Band gaps of crystals that contain magnesium

The workflow computed band gaps for 12 crystals that contain magnesium. It used PBE+U as the method and Quantum ESPRESSO 7.5 as the program. The results are collected in the following table. The calculations start from structures that had already been relaxed with PBEsol. The mean atomic mass is fixed by the composition. The calculations play no part in it.

```
crystal,structure,mean atomic mass (u),band gap (eV)
MgAl4CdO8,F-43m,27,3.6
Mg4CdSnO6,P-3m1,35,0.7
MgVSbO6,Cm,33,2.0
MgZn2Se3,I-4m2,65,1.8
Mg4ZnCdO6,P-3m1,31,2.4
MgHfO3,R3c,50,5.4
MgZn4O5,I-4m2,37,1.5
MgTi2GeO6,R3,29,1.8
MgZnSn2O6,R3,42,2.2
MgZnCd2O4,P3m1,47,0.2
MgZn2CdO4,I-42m,41,1.1
Mg2HfTiO6,P4/mmm,37,1.2
```

Of all crystals in the table, MgHfO3 has the largest band gap, with 5.4 eV. MgZnCd2O4 has the smallest, with 0.2 eV. No clear tendency links the mean atomic mass to the band gap in these data.